### Reading a table of maximum atomic spin moments for crystals that contain oxygen

We calculated the maximum atomic spin moments of 13 crystals that contain oxygen with WC, running the calculations in GPAW. The table gathers the results. The geometry of each crystal comes from an earlier relaxation with r2SCAN, a separate method. Note the difference in origin: the mean atomic mass follows from the formula, not from the calculations.

| crystal | max. spin moment of an atom (μB) | mean atomic mass (u) |
|---|---|---|
| HfIn2Cu2SnO8 (Imm2) | 0.142 | 55.85 |
| Ta2VMoO6 (R3) | 1.863 | 60.48 |
| CsFeMo2O8 (P-3m1) | 3.954 | 42.39 |
| MnCuO2 (P-1) | 3.446 | 37.62 |
| HfTi2VO8 (P-4m2) | 0.880 | 37.76 |
| NbFePb2O6 (P4/mmm) | 3.295 | 65.91 |
| HfTi2WO8 (Imm2) | 0.855 | 48.84 |
| MnGeO3 (R-3) | 4.289 | 35.11 |
| Hf2TiNbO8 (Cmm2) | 0.455 | 52.15 |
| SrYFe2O5 (P4/mmm) | 3.099 | 40.91 |
| TiNbSiGeO8 (I-4m2) | 0.567 | 30.79 |
| HfVW2O8 (P-4m2) | 1.268 | 60.43 |
| LaTiAl2O6 (P-3m1) | 0.787 | 33.67 |

Plotting mean atomic mass against maximum atomic spin moment for these crystals would give no clear trend. The largest maximum atomic spin moment belongs to MnGeO3 (4.289 μB), the smallest to HfIn2Cu2SnO8 (0.142 μB).